The entries in the table are the degree of spin polarisation near the Fermi level and maximum atomic spin moment of 17 crystals of three elements, computed with LDA in GPAW 26.7.0. Before these calculations, the structures were relaxed with a different method, PBEsol. The column with the mean atomic mass is taken from the formula of each crystal rather than computed.

```
crystal,mean atomic mass (u),degree of spin polarisation (%),max. spin moment of an atom (μB)
MgMnGe (P4/nmm),51,1,1.82
NiPtRh2 (P3m1),115,5,0.42
MnFe2Ni5 (Cmmm),58,7,2.53
FeOs2Sn (Heusler),139,8,2.69
MnNi2Sn (Heusler),73,30,3.26
Mn5FeGe2 (Amm2),59,38,1.46
Fe2Co3Pt3 (Fmmm),109,43,2.74
NiAg2Ru (Heusler),94,44,1.42
FeSbO3 (R3c),45,47,3.56
Fe2CoPt (P-6m2),91,47,2.55
FeNi2Pt (Pmmm),92,48,2.68
Li6CoBi2 (P-62m),58,50,1.23
FeBiCl (Pmn2_1),100,51,2.49
Fe2NiPt (P3m1),91,60,2.62
MnAlGe (P4/nmm),52,60,1.65
CoNiCu2 (P3m1),61,61,1.54
FeCo2Pd (I4/mmm),70,64,2.61
```

The highest degree of spin polarisation near the Fermi level in the table belongs to FeCo2Pd (64 %), the lowest to MgMnGe (1 %). For these crystals, the degree of spin polarisation near the Fermi level and the mean atomic mass appear to be unrelated. Although the degree of spin polarisation near the Fermi level is almost equal for Li6CoBi2 (50 %) and FeBiCl (51 %), the mean atomic mass differs markedly, 58 u against 100 u.